**Comparing minimum direct gap, electron affinity and ionisation energy across films with (100) faces that contain oxygen**

The table lists 15 films with (100) faces that contain oxygen together with their minimum direct gap, electron affinity and ionisation energy. All values were calculated with PBE in GPAW. Before these calculations, each structure had been relaxed with PBEsol.

```json
[
  {"crystal": "ZrO2(100)", "crystal structure": "P4_2/nmc", "film": "5.4 Å", "minimum direct gap (eV)": 2.55, "electron affinity (eV)": 2.13, "ionisation energy (eV)": 4.7},
  {"crystal": "Ti4SeO7(100)", "crystal structure": "–", "film": "12 Å, Se at the surface", "minimum direct gap (eV)": 1.48, "electron affinity (eV)": 5.29, "ionisation energy (eV)": 6.5},
  {"crystal": "GaNO4(100)", "crystal structure": "I-4", "film": "9.1 Å", "minimum direct gap (eV)": 3.31, "electron affinity (eV)": 4.27, "ionisation energy (eV)": 7.4},
  {"crystal": "ScGa2InO6(100)", "crystal structure": "–", "film": "13 Å, Sc at the surface", "minimum direct gap (eV)": 2.50, "electron affinity (eV)": 3.92, "ionisation energy (eV)": 6.4},
  {"crystal": "SiGeO4(100)", "crystal structure": "P-42_1m", "film": "4.3 Å", "minimum direct gap (eV)": 3.20, "electron affinity (eV)": 5.26, "ionisation energy (eV)": 8.5},
  {"crystal": "ZrTiO4(100)", "crystal structure": "Pmn2_1", "film": "5.8 Å", "minimum direct gap (eV)": 4.01, "electron affinity (eV)": 3.52, "ionisation energy (eV)": 7.5},
  {"crystal": "Ta3P3Se2O13(100)", "crystal structure": "–", "film": "10 Å, Se at the surface", "minimum direct gap (eV)": 0.70, "electron affinity (eV)": 4.67, "ionisation energy (eV)": 5.3},
  {"crystal": "TaNO(100)", "crystal structure": "C2/m", "film": "12.4 Å", "minimum direct gap (eV)": 2.47, "electron affinity (eV)": 4.61, "ionisation energy (eV)": 6.9},
  {"crystal": "CsCNO(100)", "crystal structure": "Pnma", "film": "11.7 Å", "minimum direct gap (eV)": 4.39, "electron affinity (eV)": 1.41, "ionisation energy (eV)": 5.8},
  {"crystal": "ZrHfO4(100)", "crystal structure": "P2_1", "film": "15.1 Å", "minimum direct gap (eV)": 3.39, "electron affinity (eV)": 3.92, "ionisation energy (eV)": 7.3},
  {"crystal": "MgHfTiO5(100)", "crystal structure": "C2/m", "film": "10.0 Å", "minimum direct gap (eV)": 2.58, "electron affinity (eV)": 4.79, "ionisation energy (eV)": 7.4},
  {"crystal": "Li2GeO3(100)", "crystal structure": "Cmc2_1", "film": "4.8 Å", "minimum direct gap (eV)": 3.76, "electron affinity (eV)": 2.28, "ionisation energy (eV)": 6.0},
  {"crystal": "TiSiO4(100)", "crystal structure": "Cmmm", "film": "15.6 Å", "minimum direct gap (eV)": 1.00, "electron affinity (eV)": 6.49, "ionisation energy (eV)": 7.5},
  {"crystal": "CdSO4(100)", "crystal structure": "Pmn2_1", "film": "9.8 Å", "minimum direct gap (eV)": 3.26, "electron affinity (eV)": 4.58, "ionisation energy (eV)": 7.5},
  {"crystal": "Hf3Ti2O10(100)", "crystal structure": "–", "film": "9 Å, Ti at the surface", "minimum direct gap (eV)": 1.58, "electron affinity (eV)": 4.26, "ionisation energy (eV)": 5.8}
]
```

The largest minimum direct gap in this set belongs to CsCNO(100), and the smallest minimum direct gap belongs to Ta3P3Se2O13(100). Their values are 4.39 eV and 0.70 eV. Compare the columns for electron affinity and minimum direct gap. Where the electron affinity is larger, the minimum direct gap is mostly smaller.

The tendency does not hold everywhere. Take SiGeO4(100) and Hf3Ti2O10(100). The electron affinity of SiGeO4(100) is 5.26 eV and that of Hf3Ti2O10(100) is 4.26 eV, so SiGeO4(100) has the larger electron affinity. Even so, the minimum direct gap of SiGeO4(100) is larger than that of Hf3Ti2O10(100), 3.20 eV compared with 1.58 eV. GaNO4(100) and ZrO2(100) also go against the tendency. With 4.27 eV, the electron affinity of GaNO4(100) is larger than the 2.13 eV of ZrO2(100). Its minimum direct gap, however, is larger, at 3.31 eV compared with 2.55 eV. Compare GaNO4(100) with Hf3Ti2O10(100). With an electron affinity of 4.27 eV and 4.26 eV, the two are close. With a minimum direct gap of 3.31 eV and 1.58 eV, they are not.